Change in volume per atom, distance to the site's neighbours and density of states near the Fermi level across point defects in crystals that contain zirconium

The following table collects calculated values of the change in volume per atom, distance to the site's neighbours and density of states near the Fermi level for 13 point defects in crystals that contain zirconium. Each value was obtained with HSE06, as implemented in the unnamed code.

```
crystal      crystal structure                      defect  change in volume (%)  mean distance to neighbours (Å)  DOS within 0.4 eV of the Fermi level (states/eV per atom)
Zr2InN                P6_3/mmc                       25% P                   5.3                           2.4884                                                      0.345
ZrB2                    P6/mmm  Al-doped, cell of 24 atoms                   4.6                           2.0088                                                      0.095
ZrCo2Si2                I4/mmm  Na-doped, cell of 25 atoms                   1.0                           2.9640                                                      0.276
ZrHf2C2                   R-3m   B-doped, cell of 35 atoms                   0.8                           2.3537                                                      0.380
Zr3Ti3SiGe2              P-62m  Sb-doped, cell of 54 atoms                   0.7                           2.8700                                                      0.438
ZrAg5                   P4/mmm  Cd-doped, cell of 24 atoms                   0.6                           3.0072                                                      0.450
ZrNi2Si2                I4/mmm                    5.56% Ga                   0.5                           2.3358                                                      0.395
Zr6In2Co                 P-62m  Sc-doped, cell of 27 atoms                   0.3                           3.2357                                                      0.765
Zr5Si3                P6_3/mcm  As-doped, cell of 32 atoms                   0.0                           2.9389                                                      0.388
ZrTe                   WC type  Hf-doped, cell of 36 atoms                  −0.1                           2.8989                                                      0.143
YZrN2                     R-3m  Hf-doped, cell of 28 atoms                  −0.2                           2.2656                                                      0.181
Zr5Te4                    I4/m                       4% Ta                  −0.6                           3.0917                                                      0.489
Zr5Ge3                P6_3/mcm                       5% Ta                  −0.9                           3.2163                                                      0.417
```

A higher density of states near the Fermi level usually goes together with a larger distance to the site's neighbours in this table. ZrNi2Si2 with 5.56% Ga and Na-doped ZrCo2Si2 run against this tendency. ZrNi2Si2 with 5.56% Ga has the higher density of states near the Fermi level (0.395 states/eV per atom against 0.276 states/eV per atom), yet its distance to the site's neighbours is smaller (2.3358 Å against 2.9640 Å).